The table below gives density, formation energy and volume per atom for 12 crystals of space group I4/mmm that contain nitrogen, all calculated with PET-OMat-S using UPET.

```
crystal     density (g/cm³)  formation energy (eV/atom)  volume per atom (Å³)
Ga2InN3                7.44                        0.13                 11.03
TiRu2CN2               8.11                        0.06                  9.89
Y2Ga3N5                6.22                       -0.64                 12.21
Ba2BeN2                4.92                       -0.71                 21.03
Ca2ZnN2                3.52                       -0.76                 16.36
HfNb2CN2               9.73                       -1.02                 11.50
ZrNb2N3                7.68                       -1.24                 11.49
Hf4N3                 13.51                       -1.59                 13.27
Hf4NbN5               12.61                       -1.65                 11.55
ZrHf2Ti2N5             9.20                       -1.77                 11.08
Hf3Ti2N5              10.60                       -1.79                 10.98
ZrHf3N4               12.04                       -1.81                 11.77
```

Knowing the volume per atom of a crystal here tells you little about its density. I use the relation density = mean atomic mass / volume per atom throughout. In u and Å³, the result times 1.6605 is the density in g/cm³.

Of the entries, 3 contain titanium. Their mean volume per atom is 10.65 Å³, while the other crystals come to 13.36 Å³. With almost equal volumes per atom, 11.49 Å³ for ZrNb2N3 and 11.55 Å³ for Hf4NbN5, the two still differ clearly in density: 7.68 g/cm³ against 12.61 g/cm³.